Table of density of states near the Fermi level and Fermi velocity for crystals of two elements

I computed the density of states near the Fermi level and Fermi velocity of 8 crystals of two elements at the PBEsol+SOC level with GPAW, and the table below summarizes the values. Prior to these calculations, the crystal structures were relaxed with PBE. The mean atomic mass follows from the formula alone and is not a result of the calculations.

```
crystal     structure  DOS within 0.2 eV of the Fermi level (states/eV per atom)  mean Fermi velocity (×10⁵ m/s)  mean atomic mass (u)
ScAu2          I4/mmm                                                       0.37                            5.48                 146.3
Al2Pt    antifluorite                                                       0.39                            9.40                  83.0
AgPt          WC type                                                       0.48                            6.66                 151.5
InTe        rock salt                                                       0.50                            9.20                 121.2
InS         rock salt                                                       0.51                            7.53                  73.4
InSe        rock salt                                                       0.52                            8.16                  96.9
NbW              Cmmm                                                       0.64                            7.15                 138.4
TaMo             Cmmm                                                       0.70                            6.58                 138.4
```

Looking at the Fermi velocities and mean atomic masses together, a higher Fermi velocity is mostly accompanied by a lower mean atomic mass. For InTe and InS, the trend is reversed: InTe has the higher Fermi velocity of the two (9.20 ×10⁵ m/s and 7.53 ×10⁵ m/s), but the mean atomic mass of InTe (121.2 u) is higher than that of InS (73.4 u). Al2Pt has the highest Fermi velocity in the table, at 9.40 ×10⁵ m/s, while the lowest Fermi velocity, 5.48 ×10⁵ m/s, belongs to ScAu2. Of the crystals in the table, 3 contain indium. Their mean Fermi velocity is 8.30 ×10⁵ m/s, while that of the others is 7.05 ×10⁵ m/s. Replacing one element by the elements below it in the same group raises the Fermi velocity at every step, as the series InS 7.53 ×10⁵ m/s, InSe 8.16 ×10⁵ m/s, InTe 9.20 ×10⁵ m/s shows.